Results for point defects in crystals that contain niobium: defect formation energy, density of states near the Fermi level and outward shift of the neighbours

The table lists the defect formation energy, density of states near the Fermi level and outward shift of the neighbours of 12 point defects in crystals that contain niobium, calculated with PBEsol in the unnamed plane-wave code.

```
crystal     crystal structure                                               defect  defect formation energy (eV)  DOS within 0.4 eV of the Fermi level (states/eV per atom)  mean outward shift of neighbours (Å)
TaNbVN3                   P-6                         Nb vacancy, cell of 35 atoms                         4.561                                                        0.3                                   0.0
TiNbC2                 P4/mmm  C vacancy (next to 4 Nb and 2 Ti), cell of 31 atoms                         0.442                                                        0.3                                   0.1
TaNbP2                     Cm            P vacancy (site 4 of 6), cell of 35 atoms                         4.505                                                        0.3                                   0.0
Zr3NbN4                  Cmmm  N vacancy (next to 1 Nb and 5 Zr), cell of 31 atoms                         3.092                                                        0.4                                   0.1
HfTiNbN3                 Imm2                  Nb-on-Ti antisite, cell of 30 atoms                         1.371                                                        0.4                                   0.1
Hf2Ti2NbN5                R3m                  Hf-on-Nb antisite, cell of 40 atoms                        -1.406                                                        0.4                                   0.0
TaNbVC3                  C2/m                  Nb-on-Ta antisite, cell of 24 atoms                         0.102                                                        0.4                                   0.0
TiNbB2                   Amm2                         Nb vacancy, cell of 27 atoms                         5.327                                                        0.5                                   0.0
Nb3Ag                    P2/m    Ag-on-Nb antisite (site 1 of 2), cell of 32 atoms                         0.310                                                        0.8                                   0.0
NbCuPd6                P4/mmm                  Cu-on-Nb antisite, cell of 32 atoms                         2.178                                                        0.9                                   0.0
Nb15In                  Pm-3m    In-on-Nb antisite (site 3 of 4), cell of 32 atoms                         0.339                                                        1.1                                   0.1
TaNbCo6                 P-6m2           Co vacancy (site 2 of 2), cell of 23 atoms                         2.140                                                        1.2                                   0.0
```

We find no clear link between the defect formation energy and the density of states near the Fermi level in this set. The defect formation energy ranges from -1.406 eV for the Hf-on-Nb antisite in Hf2Ti2NbN5 to 5.327 eV for the Nb vacancy in TiNbB2. Each defect is neutral, and its energy is given for exchange of atoms with the pure elements.